This table gives calculated values, not measured ones: the layer spacing, band gap and density of states near the Fermi level of 6 sheets that contain arsenic, obtained with PBE+D3(BJ) in the unnamed plane-wave code.

```
crystal	form	layer spacing (Å)	band gap (eV)	DOS within 0.2 eV of the Fermi level (states/eV per atom)
TaAsBr	2 layers	6.3194	0.000	0.999
ZnCuAsBr	2 layers	7.0098	0.000	0.249
Sb4As3Br3	2 layers	9.4561	0.000	0.131
TaAsCl	2 layers	6.9591	0.000	0.500
As4P3I3	4 layers	7.1516	0.000	0.338
Hg2AsI	2 layers	7.6539	0.000	0.092
```

Sb4As3Br3 has the largest layer spacing in the table, at 9.4561 Å, and TaAsBr the smallest, at 6.3194 Å. Ranking the crystals by layer spacing and by density of states near the Fermi level gives broadly opposite orders, with a larger layer spacing usually meaning a lower density of states near the Fermi level. The tendency does not hold between Sb4As3Br3 and Hg2AsI: the layer spacing is 9.4561 Å for Sb4As3Br3 and 7.6539 Å for Hg2AsI, but the density of states near the Fermi level is 0.131 states/eV per atom for Sb4As3Br3 and 0.092 states/eV per atom for Hg2AsI, so Sb4As3Br3 has the higher density of states near the Fermi level.